Below are 12 crystals that contain gallium with their minimum direct gap, mean nearest-neighbour distance and formation energy. The values come from PBEsol calculations in VASP. The mean atomic mass is fixed by the formula and is not an output of the calculations.

| crystal | structure | minimum direct gap (eV) | mean atomic mass (u) | mean nearest-neighbour distance (Å) | formation energy (eV/atom) |
|---|---|---|---|---|---|
| Sr2NbGaO6 | P4/mmm | 1.47 | 43.39 | 2.10 | −2.794 |
| LiHf2GaO6 | Pmm2 | 1.93 | 52.96 | 1.99 | −2.567 |
| Y3AlGaN5 | Cm | 1.35 | 43.35 | 2.14 | −1.284 |
| Al3GaS6 | R3 | 2.14 | 34.30 | 2.37 | −0.966 |
| Al2GaInS6 | Pm | 1.43 | 43.09 | 2.26 | −0.795 |
| YGaInN3 | P3m1 | 1.40 | 52.58 | 2.27 | −0.571 |
| AlGaSe3 | Pmn2_1 | 0.54 | 66.72 | 2.37 | −0.551 |
| GaB3SbN3 | R3m | 2.93 | 33.24 | 1.60 | −0.423 |
| AlGa2AsP2 | Cm | 1.57 | 50.55 | 2.37 | −0.420 |
| Ga5As4P | Imm2 | 0.66 | 67.93 | 2.41 | −0.329 |
| AlGaIn2As4 | I-4 | 0.35 | 78.25 | 2.50 | −0.281 |
| Ga4SbAs2P3 | Cm | 0.54 | 64.34 | 2.41 | −0.138 |

The extremes of mean nearest-neighbour distance are AlGaIn2As4 with 2.50 Å and GaB3SbN3 with 1.60 Å. On the whole, the formation energy is higher where the mean nearest-neighbour distance is larger. Al3GaS6 and GaB3SbN3 go against this: Al3GaS6 has the larger mean nearest-neighbour distance (2.37 Å against 1.60 Å), yet its formation energy is lower (−0.966 eV/atom against −0.423 eV/atom).